This table covers 9 films that contain carbon. For each it gives work function and density of states near the Fermi level, as calculated with PBEsol using VASP.

| crystal | crystal structure | film | work function (eV) | DOS within 0.2 eV of the Fermi level (states/eV per atom) |
|---|---|---|---|---|
| Hf4NbC3N2(010) | Imm2 | 9.0 Å | 3.1 | 0.235 |
| Zr3CN2(010) | Immm | 9.2 Å | 2.6 | 0.239 |
| Zr2TaC2N(001) | I4/mmm | 13.7 Å | 3.1 | 0.341 |
| Ta2NbC3(001) | Cmcm | 6.7 Å | 3.6 | 0.356 |
| Hf3C2N(001) | Immm | 9.7 Å | 3.9 | 0.411 |
| Ti2VCN2(010) | Immm | 6.2 Å | 3.5 | 0.423 |
| Y2CO(10-10) | R-3m | 4.0 Å | 3.2 | 0.470 |
| Zr2Hf2CN3(11-20) | P-3m1 | 7.9 Å | 3.7 | 0.559 |
| NbWC(11-20) | P3m1 | 6.2 Å | 4.0 | 0.823 |

- Most pairs of crystals follow one pattern. The one with the larger work function also has the higher density of states near the Fermi level.
- An exception is Ta2NbC3(001). It has a larger work function than Y2CO(10-10) (3.6 eV and 3.2 eV), yet a lower density of states near the Fermi level (0.356 states/eV per atom and 0.470 states/eV per atom).
- At 4.0 eV, the work function of NbWC(11-20) is the largest here. The work function of Zr3CN2(010), 2.6 eV, is the smallest.
- The 3 crystals that contain zirconium have a mean work function of 3.1 eV. The rest average 3.5 eV.